# Data set on crystals that contain oxygen, with volume per atom and density

LDA calculations in SIESTA 5.4.2 gave the volume per atom and density listed here for 12 crystals that contain oxygen. Mean atomic masses were taken from the formulas and were not a result of the calculations.

```
crystal,structure,volume per atom (Å³),density (g/cm³),mean atomic mass (u)
HfNb2O6,I4/mmm,10.089,8.418,51.14
HfSn3O6,P4/mmm,13.326,7.858,63.06
BaHfO2,R3m,18.886,7.645,86.95
Sn5PbO8,P-1,16.197,6.801,66.34
SrWO4,I4_1/a,13.900,6.679,55.91
WMoO6,I4/mmm,13.454,5.798,46.97
SrCu2O3,Cmmm,12.551,5.793,43.78
TiO2,fluorite,8.896,4.969,26.62
Mg2ZnO3,I4/mmm,9.222,4.862,27.00
ScInSi2O7,C2,11.450,4.323,29.81
CO2,I-4m2,7.754,3.142,14.67
GeO2,Fd-3m,20.926,2.768,34.88
```

In volume per atom, the table spanned 7.754 Å³ (CO2) to 20.926 Å³ (GeO2). Where the mean atomic mass was higher, the volume per atom was mostly larger too. Against this tendency, HfSn3O6 had a higher mean atomic mass than GeO2 (63.06 u and 34.88 u) but a smaller volume per atom (13.326 Å³ and 20.926 Å³). As is usual for LDA, the volumes were expected to be slightly smaller than measured and the densities slightly higher.